Refractive index and volume per atom in a set of crystals that contain oxygen

For 9 crystals that contain oxygen, I calculated refractive index and volume per atom with PBEsol in the unnamed code, and the table collects them. Unlike the other columns, the mean atomic mass follows from the formula alone.

\begin{tabular}{lrrr}
\hline
crystal & mean atomic mass (u) & long-wavelength refractive index & volume per atom (Å³) \\
\hline
Li6BrClO2 (P4/mmm) & 18.9 & 1.861 & 11.76 \\
Al3GaO6 (R-3) & 24.7 & 1.844 & 9.34 \\
TiSiGeSnO8 (P1) & 32.9 & 1.669 & 18.75 \\
Na4WMoO8 (F-43m) & 35.7 & 1.704 & 13.45 \\
SrTiO3 (R3c) & 36.7 & 2.478 & 11.79 \\
Ga2CdO4 (spinel) & 45.1 & 2.150 & 11.43 \\
TaNbIn2O8 (P2) & 52.6 & 2.269 & 12.06 \\
AlBiO3 (R3c) & 56.8 & 2.491 & 11.01 \\
BaZr2PbO6 (I-42m) & 62.3 & 2.416 & 14.25 \\
\hline
\end{tabular}

Of all entries, AlBiO3 shows the highest refractive index, 2.491, and TiSiGeSnO8 the lowest, 1.669. By and large, the mean atomic mass is higher for crystals whose refractive index is higher. Li6BrClO2 goes against this: its refractive index is higher than that of TiSiGeSnO8 (1.861 against 1.669), yet its mean atomic mass is lower, 18.9 u against 32.9 u. Another case that goes against the trend is SrTiO3 versus TaNbIn2O8. SrTiO3 has the higher refractive index (2.478 against 2.269), yet its mean atomic mass of 36.7 u is lower than the 52.6 u of TaNbIn2O8. Between SrTiO3 and AlBiO3 there is little difference in refractive index (2.478 vs. 2.491), but a clear one in mean atomic mass (36.7 u vs. 56.8 u).